Here are 6 point defects in crystals that contain selenium with their change in volume per atom, maximum atomic spin moment and substitution energy, all calculated with rev-vdW-DF2 in VASP.

| crystal | crystal structure | defect | change in volume (%) | max. spin moment of an atom (μB) | substitution energy (eV) |
|---|---|---|---|---|---|
| WMoSe4 | P-6m2 | Fe-doped, cell of 24 atoms | -0.359 | 1.881 | 2.249 |
| VSnSe2S2 | P-3m1 | Al-doped, cell of 24 atoms | -4.974 | 0.983 | -1.541 |
| VMoTe3Se | P3m1 | Br-doped, cell of 24 atoms | -2.235 | 0.604 | -0.202 |
| NbWTe2Se2 | P-6m2 | Cr-doped, cell of 24 atoms | -0.674 | 0.375 | 0.052 |
| InSe | P6_3/mmc | Te-doped, cell of 32 atoms | 0.486 | 0.290 | 2.183 |
| TiPtTe2Se2 | P-3m1 | Rh-doped, cell of 24 atoms | -0.650 | 0.003 | -0.166 |

Fe-doped WMoSe4 has the highest substitution energy in the table, 2.249 eV, and Al-doped VSnSe2S2 the lowest, -1.541 eV. On the whole, the substitution energy rises with the change in volume per atom: where the change in volume per atom is larger, the substitution energy tends to be higher too. Te-doped InSe and Fe-doped WMoSe4 go against this: Te-doped InSe has the larger change in volume per atom (0.486 % against -0.359 %), yet its substitution energy is lower, 2.183 eV against 2.249 eV.